Crystals that contain barium: band gaps

This table holds calculated values of the band gaps for 11 crystals that contain barium. The calculations were done in ABINIT 10.8.3 at the PBEsol level. The mean atomic mass is simply worked out from the formula, so it is not a result of the calculations.

```
crystal     structure  mean atomic mass (u)  band gap (eV)
BaPd             Cmcm                121.88          0.000
Ba3P6N8O6         P-3                 35.04          4.494
BaAu5          P6/mmm                187.03          0.000
Ba2TaBiO6      P4/mmm                 76.06          0.000
Ba2TiPbO6        Pmm2                 62.57          0.388
Ba3Al2Si2        Immm                 74.59          0.000
Ba2HfTiO6       Fm-3m                 59.70          2.448
BaSrTi2O6          Cm                 41.67          2.121
BaSrMg4        P6_3mc                 53.70          0.000
BaSn3Pb2O9     P4/mmm                 70.12          1.157
BaGa2As2       P2_1/c                 85.32          1.139
```

There is a general tendency for the band gap to be smaller in crystals whose mean atomic mass is higher. An exception appears with BaGa2As2 and BaSrMg4. The band gap of BaGa2As2 is larger (1.139 eV, against 0.000 eV for BaSrMg4), even though BaGa2As2 has the higher mean atomic mass (85.32 u, against 53.70 u). The 6 crystals that contain oxygen have a mean band gap of 1.768 eV, while the others have a mean of 0.228 eV.